Below are the volume per atom and density of 10 crystals of two elements. They were calculated with LAK. The program was VASP. Mean atomic mass comes directly from the formula. The calculations do not produce it.

| crystal | structure | mean atomic mass (u) | volume per atom (Å³) | density (g/cm³) |
|---|---|---|---|---|
| HfOs | CsCl type | 184.36 | 17.53 | 17.5 |
| HoBi | CsCl type | 186.95 | 31.96 | 9.7 |
| PdGe | CsCl type | 89.53 | 16.56 | 9.0 |
| TlSn | P4/mmm | 161.54 | 32.94 | 8.1 |
| EuS | rock salt | 92.01 | 26.42 | 5.8 |
| ZrTi | P4/mmm | 69.55 | 21.59 | 5.3 |
| CdTe | zinc blende | 120.00 | 37.58 | 5.3 |
| ZnSe | zinc blende | 72.18 | 23.80 | 5.0 |
| FeSi2 | P4/mmm | 37.34 | 12.44 | 5.0 |
| BN | zinc blende | 12.41 | 5.97 | 3.5 |

The table shows a tendency. The mean atomic mass mostly grows with the volume per atom. EuS and HfOs go against this tendency. The volume per atom of EuS is larger, at 26.42 Å³ against 17.53 Å³. Yet its mean atomic mass is lower, at 92.01 u against 184.36 u. The largest volume per atom belongs to CdTe. The smallest volume per atom belongs to BN.